# Crystals that contain molybdenum compared by band gaps

Here we compare 8 crystals that contain molybdenum by their band gaps. The values are not measured but calculated, with WC in Elk 10.4.9. All structures had first been relaxed with PBE+D3(BJ), and the calculations were then done on them. Note the difference in kind: the mean atomic mass comes from the formula, not from the calculations. With WC, calculated band gaps usually come out smaller than measured ones.

```
crystal    structure  band gap (eV)  mean atomic mass (u)
MoAsF            R3m           1.05                    63
MoSeS            R3m           0.62                    69
WMoSe2S2        P3m1           0.57                    84
MoSeS          P-3m1           0.51                    69
MoTeS          P-3m1           0.00                    85
NbMoS4         P-6m2           0.00                    53
ReMoS4         P-6m2           0.00                    68
NbMoSe2S2      P-6m2           0.00                    68
```

A similar mean atomic mass does not mean a similar band gap. For WMoSe2S2 the values are 84 u and 0.57 eV, for MoTeS they are 85 u and 0.00 eV. In this table, mean atomic mass and band gap show no clear relation to each other.